Table of effective hole mass, effective electron mass and density for crystals that contain boron

The table below lists the effective hole mass, effective electron mass and density of 6 crystals that contain boron, which we calculate with PBEsol in GPAW.

```
crystal,structure,hole mass (mₑ),electron mass (mₑ),density (g/cm³)
BSb,zinc blende,0.206,0.3,6.2
Al3InB2N6,P1,0.924,0.4,4.5
RbBSe3,P2_1/c,1.027,0.9,4.2
B2SbAs,R3m,0.223,0.3,5.8
GaAg2BTe4,I-4,0.182,0.1,6.3
B6PN5,P31m,0.662,0.4,3.4
```

Most crystals that have a higher density show a smaller effective electron mass. The tendency does not hold for RbBSe3 and B6PN5. With 4.2 g/cm³ against 3.4 g/cm³, RbBSe3 has the higher density, yet its effective electron mass (0.9 mₑ) is larger than that of B6PN5 (0.4 mₑ). The density ranges from 3.4 g/cm³ for B6PN5 to 6.3 g/cm³ for GaAg2BTe4.